Crystals that contain manganese: maximum atomic spin moments

For 19 crystals that contain manganese, the maximum atomic spin moments were calculated with PBE+U, using VASP 6.6.1. The results are gathered in the table below. The column with the mean atomic mass is not calculated. Its values follow from the formula of each crystal.

| crystal | structure | mean atomic mass (u) | max. spin moment of an atom (μB) |
|---|---|---|---|
| Cs2MnCuF6 | R3m | 49.8 | 4.66 |
| Mn3FeGe2O8 | Imma | 35.3 | 4.62 |
| Rb2MnHgF6 | I4/mmm | 54.0 | 4.62 |
| Mg3Mn3CrO8 | C2/m | 27.8 | 4.56 |
| RbVMn4O7 | Cmc2_1 | 36.0 | 4.51 |
| Mn2Cr3O8 | P6_3mc | 30.3 | 4.47 |
| Na3LiMnO3 | Cc | 22.4 | 4.45 |
| Ta2MnFeO8 | Cm | 50.1 | 4.31 |
| MnIn3Fe2O9 | Cmcm | 43.7 | 4.23 |
| SrMn3Ir4O12 | Im-3 | 60.7 | 4.22 |
| LiMnNi4O8 | I-4m2 | 30.3 | 4.22 |
| La2MnSbO7 | Imma | 51.5 | 3.97 |
| Mn3CdCo4O12 | Im-3 | 35.2 | 3.94 |
| VMnBi2O6 | C2/c | 62.0 | 3.94 |
| CaMn3Ni4O12 | Im-3 | 31.6 | 3.90 |
| Ba3CaMn4O12 | R32 | 43.2 | 3.48 |
| Li2Mn9O19 | C2/m | 27.1 | 3.43 |
| YMn3CuO8 | P3m1 | 34.3 | 3.28 |
| Sr3HfMn2O9 | P-3m1 | 46.3 | 3.03 |

Knowing the mean atomic mass of a crystal here tells us little about its maximum atomic spin moment. The maximum atomic spin moment ranges from 3.03 μB for Sr3HfMn2O9 to 4.66 μB for Cs2MnCuF6.